# Films that contain tungsten, computed density of states near the Fermi level and work function

10 films that contain tungsten are listed below with their density of states near the Fermi level and work function. All values were calculated with r2SCAN in VASP. Structures: relaxed with PBEsol before these calculations.

| crystal | crystal structure | film | DOS within 0.2 eV of the Fermi level (states/eV per atom) | work function (eV) |
|---|---|---|---|---|
| WSi2(101) | – | 9 Å, Si at the surface | 0.4 | 5.090 |
| TaW2Mo(010) | Cmm2 | 4.5 Å | 1.0 | 4.637 |
| Nb2WMo(010) | Cmmm | 9.1 Å | 0.8 | 4.617 |
| TiRu2W(110) | P4/mmm | 12.5 Å | 0.8 | 4.583 |
| W2MoN3(11-20) | P-6m2 | 8.5 Å | 0.4 | 4.473 |
| TiWSi2Ge2(100) | C2 | 8.3 Å | 0.5 | 4.457 |
| ReW3(0001) | R-3m | 3.6 Å | 1.2 | 4.451 |
| W2Mo5(001) | – | 11 Å, W at the surface | 0.9 | 4.122 |
| W2Mo(001) | I4/mmm | 14.2 Å | 0.8 | 4.056 |
| W2C(001) | Pbcn | 10.4 Å | 0.6 | 3.965 |

Range of the work function: from 3.965 eV for W2C(001) to 5.090 eV for WSi2(101). In this set, the density of states near the Fermi level is no guide to the work function.